**Computed data for crystals that contain fluorine: formation energy, density and volume per atom**

For 11 crystals that contain fluorine, the table gives the formation energy, density and volume per atom as calculated with LDA in CP2K 2026.2.

```
crystal            structure  formation energy (eV/atom)  density (g/cm³)  volume per atom (Å³)
Mg4OF6              P4_2/nmc                       -3.48             3.39                  10.1
TiSiN2F2                Cmmm                       -1.91             3.77                  10.4
Mg2MoN2F               P-6m2                       -1.33             4.73                  11.2
MnSb2F12                 P-1                       -2.28             4.60                  12.7
RbMgF3      cubic perovskite                       -3.45             4.29                  12.9
CuSbF4                  Cmmm                       -1.76             5.09                  14.2
Hg3NF3                 Pm-3m                       -0.68            10.49                  15.2
HgGeF6                P4/mmm                       -1.90             4.53                  17.7
SbF3               ReO3 type                       -2.24             3.53                  21.0
Rb2CdCl2F2            P4/mmm                       -2.22             3.71                  25.1
Cs4Cl3F                Pm-3m                       -2.27             3.76                  36.3
```

A higher formation energy mostly goes with a higher density. One exception is TiSiN2F2, whose formation energy (-1.91 eV/atom) is higher than that of MnSb2F12 (-2.28 eV/atom) while its density (3.77 g/cm³) is lower than that of MnSb2F12 (4.60 g/cm³). SbF3 is a further exception: its formation energy is higher than that of RbMgF3 (-2.24 eV/atom vs. -3.45 eV/atom), yet its density is lower than that of RbMgF3 (3.53 g/cm³ vs. 4.29 g/cm³).